For this table we took 10 crystals of space group P3m1 that contain ruthenium and ran PBEsol calculations in Quantum ESPRESSO to get their density of states near the Fermi level and mean nearest-neighbour distance. The mean atomic mass in the table was not a calculated result. It followed directly from the formula.

| crystal | DOS within 0.2 eV of the Fermi level (states/eV per atom) | mean nearest-neighbour distance (Å) | mean atomic mass (u) |
|---|---|---|---|
| NiPtRu2 | 1.27 | 2.56 | 114.0 |
| NiIr2Ru | 1.19 | 2.56 | 136.1 |
| MnCoRu2 | 1.17 | 2.46 | 79.0 |
| CoRu | 1.01 | 2.49 | 80.0 |
| NiIrRu2 | 0.97 | 2.56 | 113.3 |
| Al4Ir2Ru2Mo | 0.75 | 2.48 | 87.8 |
| Ti3Al2RuN2 | 0.60 | 2.23 | 40.8 |
| RuPbAsP | 0.54 | 2.42 | 103.5 |
| Al6CoRu3 | 0.51 | 2.47 | 52.4 |
| CoNiRuSi6 | 0.36 | 2.31 | 43.0 |

- Crystals whose density of states near the Fermi level was higher usually had a mean nearest-neighbour distance that was larger as well, with some exceptions.
- Take MnCoRu2 and NiIrRu2. MnCoRu2 had a higher density of states near the Fermi level (1.17 states/eV per atom vs. 0.97 states/eV per atom) but a smaller mean nearest-neighbour distance (2.46 Å vs. 2.56 Å), which went against the trend.
- Likewise, when we put Ti3Al2RuN2 next to Al6CoRu3, Ti3Al2RuN2 had the higher density of states near the Fermi level at 0.60 states/eV per atom compared with 0.51 states/eV per atom, but for mean nearest-neighbour distance it was the other way round from what the trend suggested, with 2.23 Å for Ti3Al2RuN2 being smaller than 2.47 Å for Al6CoRu3.
- Among the 3 crystals that contain aluminium, the average density of states near the Fermi level was 0.62 states/eV per atom, against 0.93 states/eV per atom among all the others.